For this table we calculated the maximum atomic spin moment and band gap on the k-point mesh of 13 crystals of space group R-3c that contain oxygen, using PBE+U as implemented in VASP. Zero stands for any gap under 0.1 eV.

| crystal | max. spin moment of an atom (μB) | gap on the k-point mesh (eV) |
|---|---|---|
| Ba3NaVO6 | 0.0 | 2.15 |
| Sr3VCuO6 | 0.0 | 0.74 |
| Sr4VO6 | 1.0 | 1.72 |
| Sr3ScNiO6 | 1.5 | 0.00 |
| Ba3NiIrO6 | 1.8 | 0.00 |
| Ba3VPtO6 | 2.6 | 1.26 |
| Sr3Cr2O6 | 2.9 | 2.61 |
| Ca3Co2O6 | 3.0 | 0.82 |
| Mg4MnO6 | 3.0 | 2.59 |
| Sr3FeRuO6 | 3.9 | 0.00 |
| Ca3FeRuO6 | 3.9 | 0.00 |
| Sr3FeIrO6 | 4.2 | 1.33 |
| Ba3MnGaO6 | 4.2 | 0.00 |

In this table, band gap on the k-point mesh and maximum atomic spin moment do not appear to be related in any clear way.